For 17 crystals that contain magnesium, the Fermi velocity, mean nearest-neighbour distance, formation energy and density were calculated with PBE using VASP 6.6.1. The values are given below.

```
crystal	structure	mean Fermi velocity (×10⁵ m/s)	mean nearest-neighbour distance (Å)	formation energy (eV/atom)	density (g/cm³)
MgCoO2	R-3m	1.17	2.106	-1.6643	5.0
MgRhP2	R3m	4.85	2.315	-0.2081	3.8
MgSiAs2	P3m1	2.65	2.406	-0.1450	3.4
MgIrSb2	R3m	5.15	2.609	0.1603	6.4
Mg2Co	CdI2 type	4.12	2.654	0.2330	3.5
MgCuBiBr	P4/mmm	4.76	2.716	-0.1285	6.3
MgTiPd2	P4/mmm	3.14	2.736	-0.6213	7.2
Mg2CuAg	P4/mmm	11.17	2.783	-0.1692	5.3
MgPd3	I4/mmm	2.77	2.795	-0.4807	9.1
MgTa2Au	Pmmm	3.34	2.810	0.1426	13.4
Mg2InAu	Pmm2	9.95	2.918	-0.2466	7.1
GdMgHgPt	F-43m	6.64	3.030	-0.6806	11.2
Mg2ZnTl	F-43m	11.98	3.078	0.0948	5.9
Mg3Sn	Cu3Au type	9.65	3.174	-0.1397	3.5
LaMgHg2	Heusler	7.15	3.224	-0.5015	9.1
MgPb	P4/mmm	11.99	3.252	-0.0613	7.3
MgPb	Pmma	11.00	3.255	-0.0355	7.2
```

The highest Fermi velocity in the table is found for MgPb (P4/mmm) (11.99 ×10⁵ m/s), and the lowest Fermi velocity for MgCoO2 (1.17 ×10⁵ m/s). On the whole, Fermi velocity increases along with mean nearest-neighbour distance: where the mean nearest-neighbour distance is larger, the Fermi velocity is usually higher too. Exceptions exist, such as MgPd3 compared with MgRhP2. The mean nearest-neighbour distance of MgPd3 (2.795 Å) is larger than that of MgRhP2 (2.315 Å), but its Fermi velocity (2.77 ×10⁵ m/s) is lower than 4.85 ×10⁵ m/s. Although the mean nearest-neighbour distance is nearly equal for Mg2CuAg (2.783 Å) and MgTa2Au (2.810 Å), their Fermi velocity differs clearly: 11.17 ×10⁵ m/s against 3.34 ×10⁵ m/s.